UPET calculations at the PET-MAD-S 1.6 level supplied the Poisson's ratio and Young's modulus of the 9 crystals that contain hafnium collected here. No calculation is behind the mean atomic mass. The formula of each crystal determines it.

| crystal | structure | mean atomic mass (u) | Poisson's ratio | Young's modulus (GPa) |
|---|---|---|---|---|
| Zr5HfCN5 | Cm | 59.72 | 0.224 | 347 |
| ZrHfIn2N4 | Imma | 69.42 | 0.242 | 306 |
| HfTa4C5 | C2/m | 96.23 | 0.257 | 362 |
| Hf2Nb2CN3 | R-3m | 74.60 | 0.267 | 335 |
| HfPdSn | half-Heusler | 134.54 | 0.287 | 158 |
| HfTiNb2N4 | P2/m | 58.52 | 0.295 | 304 |
| HfSiC2 | R3m | 57.65 | 0.325 | 166 |
| Hf2TiWO8 | C2/m | 59.72 | 0.341 | 212 |
| Hf3Si3N8 | Pm | 52.27 | 0.410 | 92 |

In most rows, Poisson's ratio and Young's modulus pull in opposite directions: a higher Poisson's ratio usually comes with a lower Young's modulus. One pair that goes against it is Hf2TiWO8 and HfPdSn. Although Hf2TiWO8 has the higher Poisson's ratio, 0.341 compared with 0.287, its Young's modulus of 212 GPa is higher than the 158 GPa of HfPdSn. At the top stands Hf3Si3N8, whose Poisson's ratio of 0.410 is the highest in the table. At the other end lies Zr5HfCN5, at 0.224.